## Crystals that contain molybdenum: elastic constant C12, mean nearest-neighbour distance, Poisson's ratio and elastic constant C33

The following table gives the calculated elastic constant C12, mean nearest-neighbour distance, Poisson's ratio and elastic constant C33 for each of 12 crystals that contain molybdenum. All values were obtained with EAM in LAMMPS.

```
crystal	structure	C12 (GPa)	mean nearest-neighbour distance (Å)	Poisson's ratio	C33 (GPa)
WMo3	P4/mmm	220.54	2.73	0.3056	484
W3Mo4	R3m	200.89	2.73	0.2977	472
TaW2Mo	P4mm	184.78	2.76	0.2997	412
WMo8	I4/mmm	179.69	2.73	0.2997	464
Ta2Mo5	I4/mmm	175.83	2.76	0.3128	383
TiTa4Mo5	P4/mmm	163.81	2.78	0.3189	302
TiMo3	P4/mmm	153.56	2.74	0.2948	332
TaPtMo2	P4_2/mmc	153.12	2.62	0.3303	453
TiMo2	I4/mmm	146.38	2.75	0.2942	289
FePt2Mo	P4/mmm	127.60	2.66	0.3880	209
TiPtMo2	P4_2/mmc	124.08	2.60	0.3338	406
Ni2Mo	P6_3/mmc	113.74	2.49	0.3304	252
```

A higher elastic constant C33 is generally accompanied by a higher elastic constant C12 in this table. Consider, as a counterexample, TaPtMo2 and Ta2Mo5. The elastic constant C33 is 453 GPa for TaPtMo2 and 383 GPa for Ta2Mo5, whereas the elastic constant C12 is 153.12 GPa and 175.83 GPa, so the elastic constant C12 of TaPtMo2 is lower despite its higher elastic constant C33. For TaW2Mo and TiPtMo2, the elastic constants C33 are nearly equal (412 GPa, 406 GPa), whereas the elastic constants C12, 184.78 GPa and 124.08 GPa, differ markedly.